Calculated electron affinity, minimum direct gap and ionisation energy of sheets that contain zirconium

For 11 sheets that contain zirconium, we calculated the electron affinity, minimum direct gap and ionisation energy with PBE0@PBE as implemented in GPAW 26.7.0. The calculations used structures that had previously been relaxed with PBE+D3(BJ).

| crystal | form | electron affinity (eV) | minimum direct gap (eV) | ionisation energy (eV) |
|---|---|---|---|---|
| ZrMo2O8 | 2 layers | 4.70 | 5.772 | 10.4 |
| ZrS2 | 3 layers | 4.64 | 3.433 | 7.2 |
| ZrHfS4 | 2 layers | 4.58 | 2.665 | 7.2 |
| ZrHfSeS3 | 2 layers | 4.55 | 2.346 | 6.8 |
| Zr3Se2S4 | 2 layers | 4.58 | 2.432 | 6.7 |
| ZrHfSe2S2 | 2 layers | 4.61 | 2.117 | 6.6 |
| ZrHf3Se4S4 | single layer | 4.34 | 2.211 | 6.5 |
| Zr2Se3S | single layer | 4.52 | 2.051 | 6.5 |
| Zr3HfSe8 | single layer | 4.42 | 1.918 | 6.3 |
| Zr2HfSe6 | 2 layers | 4.47 | 2.672 | 6.2 |
| ZrHf2Se6 | 4 layers | 4.52 | 2.682 | 6.2 |

- Of all crystals listed, ZrMo2O8 has the largest electron affinity (4.70 eV), while ZrHf3Se4S4 has the smallest electron affinity (4.34 eV).
- There is a tendency for the ionisation energy to be higher where the electron affinity is larger.
- ZrHf2Se6 and ZrHf3Se4S4 run against this tendency. ZrHf2Se6 has the larger electron affinity of the two (4.52 eV against 4.34 eV), yet its ionisation energy is lower (6.2 eV against 6.5 eV).
- Another counterexample is ZrHfSe2S2. Although its electron affinity (4.61 eV) is larger than that of ZrHfSeS3 (4.55 eV), its ionisation energy (6.6 eV) is lower than that of ZrHfSeS3 (6.8 eV).
- Separating the 8 crystals that contain selenium from the rest gives mean electron affinity values of 4.50 eV and 4.64 eV, respectively.